**Computed density and elastic constant C11 for crystals of space group P3m1**

Below are the density and elastic constant C11 of 8 crystals of space group P3m1. All values come from calculations with CHGNet 0.3.0 in the chgnet package.

```json
[
  {"crystal": "ZrHfGeO6", "density (g/cm³)": 7.63, "C11 (GPa)": 317.02},
  {"crystal": "Si2C", "density (g/cm³)": 2.99, "C11 (GPa)": 180.81},
  {"crystal": "MgCo2O3", "density (g/cm³)": 4.29, "C11 (GPa)": 137.56},
  {"crystal": "MgCdCo4O6", "density (g/cm³)": 4.99, "C11 (GPa)": 122.72},
  {"crystal": "Ga2BAs3", "density (g/cm³)": 5.21, "C11 (GPa)": 93.39},
  {"crystal": "Si2Ge", "density (g/cm³)": 3.32, "C11 (GPa)": 85.52},
  {"crystal": "CsYWMoO8", "density (g/cm³)": 3.81, "C11 (GPa)": 46.64},
  {"crystal": "InAlSb2", "density (g/cm³)": 4.82, "C11 (GPa)": 32.86}
]
```

Across this set, the density does not follow the elastic constant C11 in any clear way. Of all entries, ZrHfGeO6 shows the highest density and Si2C the lowest, with 7.63 g/cm³ and 2.99 g/cm³ respectively.